For 12 crystals of space group P3m1, the elastic constant C11, maximum zone-centre phonon frequency without LO shift and elastic constant C44 given below were calculated with PET-OMat-S in UPET.

<table>
<tr><th>crystal</th><th>C11 (GPa)</th><th>max. phonon at Γ, no LO shift (cm⁻¹)</th><th>C44 (GPa)</th></tr>
<tr><td>VCrMo4N6</td><td>493.83</td><td>587.36</td><td>264.9</td></tr>
<tr><td>Cr2WMoN4</td><td>502.50</td><td>620.92</td><td>176.2</td></tr>
<tr><td>TaNb2CN2</td><td>542.00</td><td>665.92</td><td>167.6</td></tr>
<tr><td>TiTaNbN3</td><td>415.68</td><td>537.04</td><td>159.3</td></tr>
<tr><td>AlGa2As3</td><td>121.15</td><td>352.25</td><td>35.1</td></tr>
<tr><td>TiCrSiC3</td><td>302.88</td><td>752.47</td><td>34.7</td></tr>
<tr><td>In8P3N5</td><td>130.99</td><td>509.34</td><td>31.9</td></tr>
<tr><td>AlIn2P2N</td><td>128.37</td><td>482.23</td><td>31.0</td></tr>
<tr><td>Al6Sb3As2P</td><td>102.79</td><td>417.54</td><td>29.1</td></tr>
<tr><td>Al3BiSbP</td><td>91.28</td><td>400.61</td><td>25.2</td></tr>
<tr><td>NiPdTeSe</td><td>127.46</td><td>191.60</td><td>13.1</td></tr>
<tr><td>HgCdSe2</td><td>63.19</td><td>168.63</td><td>12.9</td></tr>
</table>

The maximum zone-centre phonon frequency without LO shift ranges from 168.63 cm⁻¹ for HgCdSe2 to 752.47 cm⁻¹ for TiCrSiC3. Ordered by elastic constant C11, the crystals fall roughly into the same order of maximum zone-centre phonon frequency without LO shift. Compared with TiCrSiC3, VCrMo4N6 has a higher elastic constant C11 (493.83 GPa against 302.88 GPa) but a lower maximum zone-centre phonon frequency without LO shift (587.36 cm⁻¹ against 752.47 cm⁻¹), contrary to the trend.

The calculations leave open whether each of these crystals can be made, and several exist only as theoretical structures.